**Volume per atom, density and band gap of crystals with the zinc-blende structure**

Calculated values (rVV10, Quantum ESPRESSO) of the volume per atom, density and band gap for 14 crystals with the zinc-blende structure follow. The mean atomic mass is not a calculated result. It follows from the formula.

| crystal | volume per atom (Å³) | mean atomic mass (u) | density (g/cm³) | band gap (eV) |
|---|---|---|---|---|
| MgS | 22.982 | 28.2 | 2.0 | 3.246 |
| BP | 11.954 | 20.9 | 2.9 | 1.395 |
| SiC | 10.660 | 20.0 | 3.1 | 1.583 |
| AlAs | 23.907 | 51.0 | 3.5 | 1.507 |
| SiGe | 22.057 | 50.4 | 3.8 | 0.646 |
| BeSe | 17.610 | 44.0 | 4.1 | 2.668 |
| GeTe | 38.877 | 100.1 | 4.3 | 0.000 |
| InP | 26.529 | 72.9 | 4.6 | 0.294 |
| CdS | 26.010 | 72.2 | 4.6 | 0.804 |
| CdSe | 29.960 | 95.7 | 5.3 | 0.214 |
| InAs | 29.551 | 94.9 | 5.3 | 0.000 |
| PbSe | 40.806 | 143.1 | 5.8 | 0.408 |
| InN | 16.391 | 64.4 | 6.5 | 0.000 |
| TaGe | 25.353 | 126.8 | 8.3 | 0.000 |

Crystals with a higher mean atomic mass mostly have a larger volume per atom as well. InN goes against this: its mean atomic mass is higher than that of MgS (64.4 u against 28.2 u), yet its volume per atom is smaller (16.391 Å³ against 22.982 Å³). Replacing one element by the next one down its group raises the volume per atom each time: InN 16.391 Å³, InP 26.529 Å³, InAs 29.551 Å³.